The following maximum zone-centre phonon frequencies without LO shift of 10 crystals that contain zirconium come from calculations I ran in UPET with PET-OMAD-S+D3(BJ). The mean atomic mass needs no calculation. I derived it from the formula of each crystal.

```
crystal                max. phonon at Γ, no LO shift (cm⁻¹)  mean atomic mass (u)
ZrSi5N8 (Pm)                                           1097                 24.55
ZrSiGeN4 (Pm)                                          1001                 35.42
Zr3Si3N8 (C2)                                           932                 33.57
ZrSi7C8 (Pm)                                            895                 23.99
Zr3Ge3N8 (P-6)                                          867                 43.12
ZrSi3C4 (R3m)                                           860                 27.94
ZrTiN2Cl2 (P2/m)                                        729                 39.67
ZrRuN2 (R-3m)                                           636                 55.08
ZrO2 (I4_1/amd)                                         616                 41.07
ZrRhAs (half-Heusler)                                   233                 89.69
```

I find the largest value of maximum zone-centre phonon frequency without LO shift for ZrSi5N8, 1097 cm⁻¹, and the smallest for ZrRhAs, 233 cm⁻¹. On the whole, the mean atomic mass falls as the maximum zone-centre phonon frequency without LO shift rises, though not for every pair. The tendency does not hold for ZrSiGeN4 and ZrSi7C8. Although ZrSiGeN4 has the higher maximum zone-centre phonon frequency without LO shift, 1001 cm⁻¹ compared with 895 cm⁻¹, its mean atomic mass of 35.42 u is higher than the 23.99 u of ZrSi7C8. I find a mean maximum zone-centre phonon frequency without LO shift of 957 cm⁻¹ for the 5 crystals that contain silicon and of 616 cm⁻¹ for the remainder.